Here we collect the work function and surface energy of 11 films that contain germanium. The values come from calculations with PBE, run in VASP 6.6.1.

| crystal | crystal structure | film | work function (eV) | surface energy (J/m²) |
|---|---|---|---|---|
| NiPtGe(100) | I-4m2 | 5.8 Å | 4.76 | 1.22 |
| TiSiGe(100) | Fdd2 | 4.9 Å | 4.66 | 1.11 |
| TiGe(0001) | P6_3/mmc | 10.1 Å | 4.61 | 1.19 |
| PtGe2(010) | Pnnm | 6.3 Å | 4.57 | 0.95 |
| NiGe(010) | Pmmn | 6.7 Å | 4.53 | 1.06 |
| GeSn2Pb(11-20) | P3m1 | 6.9 Å | 4.16 | 0.23 |
| Ti2SiGe(010) | C2/m | 7.3 Å | 4.10 | 1.59 |
| ZrTiSi2Ge2(100) | C2 | 6.6 Å | 4.09 | 1.50 |
| HfTiSi2Ge2(100) | C2 | 8.8 Å | 4.07 | 1.47 |
| YAuGe(11-20) | P6_3mc | 4.5 Å | 4.07 | 1.13 |
| EuGe2(11-20) | P6/mmm | 4.4 Å | 3.85 | 0.68 |

The surface energy is highest for Ti2SiGe(010), at 1.59 J/m². It is lowest for GeSn2Pb(11-20), at 0.23 J/m². In this set, the surface energy does not follow the work function in any clear way. The mean surface energy is 1.42 J/m² for the 4 crystals that contain silicon. It is 0.92 J/m² for the remaining ones.